Overview of density of states near the Fermi level and volume per atom for crystals that contain phosphorus

I've put the density of states near the Fermi level and volume per atom of 14 crystals that contain phosphorus into the table below. The figures come from LDA calculations run in VASP.

| crystal | structure | DOS within 0.2 eV of the Fermi level (states/eV per atom) | volume per atom (Å³) |
|---|---|---|---|
| MoP | WC type | 0.379 | 14.00 |
| OsPbAsP | P3m1 | 0.624 | 23.33 |
| Ga2SbP | R-3m | 0.419 | 19.26 |
| SrAg4P2 | R-3m | 0.131 | 18.43 |
| Lu3In2P5 | C2/m | 0.137 | 20.19 |
| Cu2PBrN2 | P-6m2 | 0.261 | 11.26 |
| TaP | WC type | 0.148 | 15.31 |
| AlInSbP | R3m | 0.077 | 26.46 |
| Sc2AlP3 | P-6m2 | 0.194 | 17.43 |
| NaSbP2 | Fd-3m | 0.893 | 45.13 |
| Cd3BiAs2P | P-6m2 | 0.207 | 28.93 |
| TaNbAsP | Imm2 | 0.144 | 16.14 |
| CsRe2P2 | I4/mmm | 0.719 | 21.45 |
| TaNb2P3 | Immm | 0.634 | 15.64 |

Comparing volume per atom with density of states near the Fermi level across these crystals, I find no recognisable pattern. Of all the crystals here, NaSbP2 has the highest density of states near the Fermi level (0.893 states/eV per atom) and AlInSbP the lowest (0.077 states/eV per atom).